This table holds 11 crystals of space group P-3m1. For each one it gives the elastic constant C11, Poisson's ratio and elastic constant C12, as calculated with PBE+D3(BJ) in GPAW 26.7.0.

```
crystal	C11 (GPa)	Poisson's ratio	C12 (GPa)
PtSeS	206.1	0.215	63.28
HfSnS4	137.2	0.226	30.28
CaMg2Sb2	86.2	0.235	30.91
PtSn2S6	152.0	0.237	42.23
HfSnSe4	113.4	0.238	26.10
TaSnSe4	123.7	0.239	30.82
CaMg2Bi2	74.8	0.241	27.38
Ga2TeSe	80.6	0.242	21.27
GaInTeSe	62.7	0.261	18.74
Sb2S3	90.7	0.281	30.83
HfSnTe4	72.0	0.297	22.13
```

As a rule, the Poisson's ratio is lower where the elastic constant C11 is higher. The rule does not always hold. CaMg2Sb2 and TaSnSe4 are a counterexample. With 123.7 GPa against 86.2 GPa, TaSnSe4 has the higher elastic constant C11. But its Poisson's ratio is higher: 0.239, against 0.235 for CaMg2Sb2. The Poisson's ratio averages 0.267 over the 3 crystals that contain tellurium. Over the other crystals it averages 0.239.